Each row is one of 10 arsenic-doped crystals that contain germanium. The columns give the distance to the site's neighbours, change in volume per atom and substitution energy. These were calculated in CP2K with PBE.

```
crystal    crystal structure                                                                defect  mean distance to neighbours (Å)  change in volume (%)  substitution energy (eV)
Ge7C                   P-43m                                            As-doped, cell of 32 atoms                             2.60                 4.196                     -2.50
Si7Ge                  P-43m                                            As-doped, cell of 32 atoms                             2.45                -0.334                      0.40
Si3Ge5                  P3m1                                            As-doped, cell of 32 atoms                             2.51                 0.560                      0.34
SiGe                   P-3m1                                            As-doped, cell of 32 atoms                             2.47                 0.289                      0.52
Hf3Ge2                P4/mbm                                            As-doped, cell of 30 atoms                             2.80                -0.082                     -0.56
SiGe3                 P6_3mc  As-doped, −1.6% biaxial strain in the (0001) plane, cell of 32 atoms                             2.48                 0.366                      0.52
Zr2Ge2PCl               P4mm                                            As-doped, cell of 24 atoms                             2.77                 0.284                     -0.01
GeC              zinc blende                                            As-doped, cell of 32 atoms                             2.34                 4.448                      2.31
SiGe5                     R3                                            As-doped, cell of 24 atoms                             2.56                 1.685                      0.15
Si2Ge                  P-3m1  As-doped, −1.2% biaxial strain in the (0001) plane, cell of 54 atoms                             2.47                 0.362                      0.47
```

Crystals with a larger distance to the site's neighbours mostly have a lower substitution energy. As-doped SiGe3 is an exception. Its distance to the site's neighbours is larger than that of As-doped Si7Ge (2.48 Å against 2.45 Å). But its substitution energy is higher: 0.52 eV against 0.40 eV. Among the crystals, 6 contain silicon. On average, their distance to the site's neighbours is 2.49 Å. The remaining crystals average 2.63 Å. The largest value of the distance to the site's neighbours is 2.80 Å, for As-doped Hf3Ge2. The smallest is 2.34 Å, for As-doped GeC.

Defect energies here are for neutral defects. Atoms come from or go to the pure elements.